### Calculated substitution energy, distance to the site's neighbours, maximum gap near the Fermi level and change in volume per atom for magnesium-doped crystals that contain nitrogen

Listed below are the substitution energy, distance to the site's neighbours, maximum gap near the Fermi level and change in volume per atom of 12 magnesium-doped crystals that contain nitrogen, as calculated with PBEsol in VASP 6.6.1.

```
crystal     crystal structure                      defect  substitution energy (eV)  mean distance to neighbours (Å)  max. gap near the Fermi level (eV)  change in volume (%)
LiZnN            half-Heusler  Mg-doped, cell of 48 atoms                      1.25                            2.102                                 0.5                 2.557
AlN               zinc blende  Mg-doped, cell of 32 atoms                      3.44                            2.039                                 3.2                 1.478
AlGa2N3                 I-4m2  Mg-doped, cell of 30 atoms                      3.09                            2.050                                 2.4                 1.439
Ga3AlN4                  P3m1  Mg-doped, cell of 32 atoms                      3.04                            2.034                                 2.3                 1.297
Ga2InN3                P6_3mc  Mg-doped, cell of 36 atoms                      0.75                            2.091                                 0.7                 0.481
AlGaB2N4                   Cm  Mg-doped, cell of 32 atoms                      1.45                            1.938                                 3.7                 0.432
GaAl3N4                 Pm-3m  Mg-doped, cell of 32 atoms                     -0.44                            2.087                                 3.2                 0.238
Sc5InN6                  P2/m  Mg-doped, cell of 24 atoms                      3.30                            2.278                                 0.8                -0.452
Y2ScInN4                I-4m2  Mg-doped, cell of 32 atoms                     -0.81                            2.342                                 0.7                -0.714
Sc3InN4                  Cmmm  Mg-doped, cell of 32 atoms                     -1.23                            2.270                                 0.7                -1.050
Al2GaIn2N5                R3m  Mg-doped, cell of 30 atoms                     -0.55                            2.040                                 1.0                -1.652
YScIn2N4                 Pmmm  Mg-doped, cell of 32 atoms                      2.79                            2.332                                 0.2                -2.006
```

- Of all crystals here, Mg-doped AlGaB2N4 comes out with the smallest distance to the site's neighbours, 1.938 Å. At the other end is Mg-doped Y2ScInN4, with 2.342 Å.
- The distance to the site's neighbours and the maximum gap near the Fermi level tend to move in opposite directions: where the distance to the site's neighbours is larger, the maximum gap near the Fermi level is usually smaller.
- An exception: Mg-doped GaAl3N4 has a distance to the site's neighbours of 2.087 Å and Mg-doped Ga3AlN4 one of 2.034 Å, so the distance to the site's neighbours of Mg-doped GaAl3N4 is larger. Even so, the maximum gap near the Fermi level of Mg-doped GaAl3N4 (3.2 eV) is larger than that of Mg-doped Ga3AlN4 (2.3 eV).
- The 4 crystals that contain scandium have a mean distance to the site's neighbours of 2.305 Å, while the others average 2.048 Å.
- Mg-doped LiZnN has a distance to the site's neighbours of 2.102 Å and Mg-doped GaAl3N4 one of 2.087 Å, nearly the same. The maximum gap near the Fermi level, however, comes out as 0.5 eV for Mg-doped LiZnN and 3.2 eV for Mg-doped GaAl3N4.

These are neutral defects. Their energies are calculated for atoms exchanged with the pure elements.